## Table of band gap and lattice parameter a for crystals of space group P-1 that contain tin

This table covers 8 crystals of space group P-1 that contain tin. Its columns give the band gap and lattice parameter a. The numbers come from r2SCAN calculations run in the unnamed plane-wave code. One column is different from the others. The mean atomic mass comes from the formula, not from the calculations.

```
crystal     mean atomic mass (u)  band gap (eV)  a (Å)
Si4GeSn                       51          0.654   6.92
ZnSn3O4                       61          1.339   6.09
MgSn3O4                       56          1.516   6.07
CaCuAuSn2                    108          0.000   4.94
ZrGe2SnO8                     40          3.373   4.92
Zr2SiSnO8                     38          3.258   4.72
ZrSiGeSnO8                    37          3.173   4.60
SiGe2SnO8                     35          2.713   4.46
```

There is a tendency in the table. Crystals with a higher mean atomic mass generally show a larger lattice parameter a. It holds for most crystals, but not necessarily for all. Take CaCuAuSn2 and Si4GeSn as a counterexample. Their mean atomic mass values are 108 u and 51 u. Their lattice parameter a values are 4.94 Å and 6.92 Å. So CaCuAuSn2 has the higher mean atomic mass, but its lattice parameter a is smaller. Let us start with the lattice parameter a. Si4GeSn has the largest lattice parameter a in the table, at 6.92 Å. SiGe2SnO8 has the smallest, at 4.46 Å. Let us compare averages. The 3 crystals that contain zirconium have a mean lattice parameter a of 4.75 Å. The rest have a mean lattice parameter a of 5.70 Å. A calculation does not prove that a crystal can be made. Some of these crystals exist only on paper.